This table brings together 9 crystals of space group P4/mmm and their Young's modulus and Poisson's ratio. The numbers come from PET-MAD-S 1.6 calculations run in UPET. Unlike the other columns, the mean atomic mass needs no calculation: it comes straight from the formula.

\begin{tabular}{lrrr}
\hline
crystal & Young's modulus (GPa) & Poisson's ratio & mean atomic mass (u) \\
\hline
HfWC2 & 388.80 & 0.2805 & 96.59 \\
ZrInN2 & 290.95 & 0.2662 & 58.51 \\
TiMo3 & 198.15 & 0.2937 & 83.93 \\
NbCu2Ir & 126.34 & 0.3856 & 103.05 \\
AuPd & 104.43 & 0.3773 & 151.69 \\
AuPt & 101.78 & 0.4012 & 196.03 \\
Ge2SeS & 88.03 & 0.2467 & 64.07 \\
Cd2SbI & 37.22 & 0.3428 & 118.37 \\
RbLiAu2 & 31.61 & 0.3173 & 121.59 \\
\hline
\end{tabular}

The Poisson's ratio and the mean atomic mass mostly go up together in this table: a higher Poisson's ratio usually comes with a higher mean atomic mass. Not every crystal fits, though. NbCu2Ir has a higher Poisson's ratio than RbLiAu2 (0.3856 against 0.3173), yet a lower mean atomic mass (103.05 u against 121.59 u).